The following table gives calculated electron affinity and minimum direct gap for 11 films that contain zinc. The calculations used PBE0@PBE and were carried out in GPAW. Keep in mind that the geometries come from an earlier relaxation with PBEsol.

```
crystal	crystal structure	film	electron affinity (eV)	minimum direct gap (eV)
ZnCd2S3(100)	C2	18.0 Å	3.8	3.3
Zn3Hg2S5(11-20)	–	8 Å, S at the surface	3.8	3.1
ZnSb(010)	Pbca	3.8 Å	3.2	2.5
Zn3SeS2(11-20)	P3m1	5.8 Å	3.0	4.2
Zn2SeS(11-20)	R3m	7.8 Å	3.0	4.0
MgZnO2(11-20)	P3m1	9.8 Å	3.0	4.6
Zn3AsP5(001)	–	14 Å, As at the surface	2.8	3.1
MgZnSe2(11-20)	R3m	4.1 Å	2.8	4.4
MgZnSeS(11-20)	P3m1	6.0 Å	2.7	4.5
Mg2ZnO3(001)	I4/mmm	6.3 Å	1.8	5.4
BaZnF4(110)	Cmc2_1	8.0 Å	0.8	7.7
```

The table shows an inverse tendency between electron affinity and minimum direct gap. A larger electron affinity mostly comes with a smaller minimum direct gap. Zn3SeS2(11-20) and Zn3AsP5(001) go against this tendency. The electron affinity of Zn3SeS2(11-20) (3.0 eV) is larger than that of Zn3AsP5(001) (2.8 eV), yet its minimum direct gap (4.2 eV) is larger than the minimum direct gap of Zn3AsP5(001) (3.1 eV).